Listed are 7 crystals of space group Pmma with their lattice parameter c, volume per atom and formation energy, as calculated with PBE+D3(BJ) in VASP.

| crystal | c (Å) | volume per atom (Å³) | formation energy (eV/atom) |
|---|---|---|---|
| ZrMoS4 | 5.8600 | 19.1 | -1.127 |
| NbMoS4 | 5.6033 | 17.9 | -1.076 |
| TaWS4 | 5.6105 | 18.1 | -1.047 |
| VMoS4 | 5.4548 | 16.8 | -0.982 |
| MoTeSe | 5.8483 | 22.0 | -0.463 |
| AuHg3O2 | 4.9343 | 18.8 | -0.074 |
| TlHg3O2 | 5.9951 | 23.1 | -0.046 |

In most cases the volume per atom is larger where the lattice parameter c is larger. The tendency does not hold for NbMoS4 and AuHg3O2: the lattice parameter c of NbMoS4 is larger (5.6033 Å against 4.9343 Å), while its volume per atom is smaller (17.9 Å³ against 18.8 Å³). The largest lattice parameter c, 5.9951 Å, belongs to TlHg3O2, the smallest, 4.9343 Å, to AuHg3O2.